Crystals of space group F-43m and their calculated density, volume per atom and formation energy

For 20 crystals of space group F-43m, the density, volume per atom and formation energy given below were obtained from MACE-MPA-0 calculations performed with MACE. Unlike the other columns, the mean atomic mass is determined by the formula alone and is not a result of the calculations.

| crystal | density (g/cm³) | volume per atom (Å³) | mean atomic mass (u) | formation energy (eV/atom) |
|---|---|---|---|---|
| Cr2AlCo | 6.62 | 11.90 | 47.48 | -0.12 |
| TiAlCo4 | 7.08 | 12.15 | 51.76 | -0.31 |
| TaNbCo4 | 11.05 | 12.76 | 84.93 | -0.19 |
| AlCu2Ru | 8.29 | 12.78 | 63.79 | -0.16 |
| Ni2CuSn | 9.30 | 13.38 | 74.91 | -0.05 |
| Li2GaRh | 5.71 | 13.55 | 46.63 | -0.49 |
| KCaNbPbO6 | 5.50 | 14.34 | 47.53 | -2.13 |
| CuAgRhRu | 10.59 | 14.72 | 93.85 | 0.56 |
| KBaNbPbO6 | 6.35 | 14.98 | 57.25 | -2.23 |
| TaNiWMo | 14.22 | 15.16 | 129.86 | 0.05 |
| FeNi4CuS8 | 4.77 | 15.17 | 43.62 | -0.33 |
| NiCuRh4S8 | 5.59 | 16.77 | 56.45 | -0.46 |
| InAgPdRe | 12.48 | 17.14 | 128.83 | 0.52 |
| CuSO4 | 2.16 | 20.42 | 26.60 | -1.13 |
| SiPb6O8 | 7.36 | 21.05 | 93.29 | -1.62 |
| CuRu2P2I2 | 6.26 | 22.04 | 83.06 | -0.17 |
| TiGeO4 | 2.21 | 23.11 | 30.75 | -2.46 |
| CsRbAgAsCl6 | 3.47 | 29.41 | 61.39 | -1.31 |
| CsRbAgSbCl6 | 3.44 | 31.94 | 66.07 | -1.40 |
| CsRbAgBiCl6 | 3.78 | 32.88 | 74.79 | -1.45 |

The formation energy is highest for CuAgRhRu (0.56 eV/atom) and lowest for TiGeO4 (-2.46 eV/atom). There is a tendency for the formation energy to increase along with the density: crystals with a higher density mostly have a higher formation energy. Not all crystals follow this pattern. The density is higher for SiPb6O8 (7.36 g/cm³) than for FeNi4CuS8 (4.77 g/cm³), whereas the formation energy of SiPb6O8 (-1.62 eV/atom) is lower than that of FeNi4CuS8 (-0.33 eV/atom).